**Table of ionisation energy, minimum direct gap, surface energy and electron affinity for films that contain antimony**

This table summarises the ionisation energy, minimum direct gap, surface energy and electron affinity of 8 films that contain antimony. Each value comes from a PBE calculation run in GPAW with local orbitals.

<table>
<tr><th>crystal</th><th>crystal structure</th><th>film</th><th>ionisation energy (eV)</th><th>minimum direct gap (eV)</th><th>surface energy (J/m²)</th><th>electron affinity (eV)</th></tr>
<tr><td>BiSb(010)</td><td>P2_1/m</td><td>11.2 Å</td><td>4.267</td><td>0.19</td><td>0.415</td><td>4.1</td></tr>
<tr><td>BiSb3Te5Se(010)</td><td>Cm</td><td>6.4 Å</td><td>4.558</td><td>0.24</td><td>0.432</td><td>4.4</td></tr>
<tr><td>GaSb(110)</td><td>zinc blende</td><td>11.0 Å</td><td>4.363</td><td>0.69</td><td>0.479</td><td>3.9</td></tr>
<tr><td>GaInSb2(11-20)</td><td>R3m</td><td>9.1 Å</td><td>4.429</td><td>0.83</td><td>0.390</td><td>3.7</td></tr>
<tr><td>In2SbP(11-20)</td><td>R3m</td><td>8.9 Å</td><td>4.728</td><td>0.92</td><td>0.387</td><td>3.8</td></tr>
<tr><td>CaZn2Sb2(10-11)</td><td>P-3m1</td><td>3.5 Å</td><td>4.347</td><td>1.02</td><td>0.444</td><td>3.6</td></tr>
<tr><td>AlInSbP(11-20)</td><td>P3m1</td><td>8.6 Å</td><td>5.002</td><td>1.25</td><td>0.478</td><td>3.7</td></tr>
<tr><td>Al2SbP(11-20)</td><td>R3m</td><td>8.3 Å</td><td>4.980</td><td>1.26</td><td>0.571</td><td>4.0</td></tr>
</table>

The largest minimum direct gap in the table belongs to Al2SbP(11-20), at 1.26 eV, and the smallest to BiSb(010), at 0.19 eV. Sorting the table by minimum direct gap shows the ionisation energy generally increasing as well, with some exceptions. The tendency does not hold for CaZn2Sb2(10-11) and BiSb3Te5Se(010). The minimum direct gap is 1.02 eV for CaZn2Sb2(10-11) and 0.24 eV for BiSb3Te5Se(010), while the ionisation energy is 4.347 eV and 4.558 eV respectively, so the ionisation energy of CaZn2Sb2(10-11) is lower.